LAMMPS calculations with MEAM gave the surface energy and mean nearest-neighbour distance of the 12 films with (111) faces set out in the table.

| crystal | crystal structure | film | surface energy (J/m²) | mean nearest-neighbour distance (Å) |
|---|---|---|---|---|
| Cr(111) | bcc | 9.9 Å | 2.45 | 2.40 |
| FeCo3(111) | Cu3Au type | 4.0 Å | 2.09 | 2.40 |
| TiCo3(111) | Cu3Au type | 8.2 Å | 2.34 | 2.46 |
| FeNi3(111) | Cu3Au type | 8.2 Å | 1.92 | 2.48 |
| AlNi3(111) | Cu3Au type | 6.1 Å | 1.65 | 2.49 |
| NiCu3(111) | Cu3Au type | 8.2 Å | 1.24 | 2.49 |
| Ni3Pt(111) | Cu3Au type | 6.2 Å | 1.61 | 2.53 |
| Fe3Pd(111) | Cu3Au type | 8.6 Å | 1.98 | 2.57 |
| CoPt3(111) | Cu3Au type | 4.4 Å | 1.83 | 2.60 |
| Pt(111) | fcc | 20.6 Å | 1.71 | 2.77 |
| Ag(111) | fcc | 7.2 Å | 0.83 | 2.84 |
| Al(111) | fcc | 11.7 Å | 0.63 | 2.86 |

By and large, the surface energy falls as the mean nearest-neighbour distance rises. Crystals whose mean nearest-neighbour distance is larger tend to have a surface energy that is lower. Compare CoPt3(111) and NiCu3(111). Although CoPt3(111) has the larger mean nearest-neighbour distance (2.60 Å, with 2.49 Å for NiCu3(111)), its surface energy is higher, at 1.83 J/m² against 1.24 J/m².